# Results: mean nearest-neighbour distance and work function of films that contain molybdenum

The table below lists the mean nearest-neighbour distance and work function of 11 films that contain molybdenum, all calculated with PBE in VASP 6.6.1.

```
crystal          crystal structure                    film  mean nearest-neighbour distance (Å)  work function (eV)
MoSiC2(11-20)               P6_3mc                   4.7 Å                               1.8698                 4.6
MoSO(110)             half-Heusler                   7.8 Å                               2.0696                 5.0
Mo2N(10-10)               P6_3/mmc                   5.0 Å                               2.0932                 4.6
WMoC2(10-10)                 P-3m1                   7.6 Å                               2.1429                 4.7
Mo3P2N(11-20)                    –  10 Å, N at the surface                               2.2646                 4.0
CoIrMo2Si2(110)                  –  8 Å, Ir at the surface                               2.3759                 4.8
CoNiMo2(110)                  Pmmm                   6.5 Å                               2.5643                 4.9
TiMo(100)                     Cmmm                   4.8 Å                               2.5833                 3.5
W2Mo(001)                     Fmmm                  13.5 Å                               2.6993                 4.8
NbMoAs4(100)                  C2/m                  16.8 Å                               2.7141                 4.7
TaWMo(010)                    Cmmm                   6.8 Å                               2.7516                 4.7
```

TaWMo(010) has the largest mean nearest-neighbour distance in the table, at 2.7516 Å, while MoSiC2(11-20) has the smallest mean nearest-neighbour distance, at 1.8698 Å. Across these crystals, the mean nearest-neighbour distance and the work function do not appear to be related in any obvious way. CoNiMo2(110) and TiMo(100) have almost the same mean nearest-neighbour distance (2.5643 Å and 2.5833 Å), but their work function differs clearly: 4.9 eV against 3.5 eV.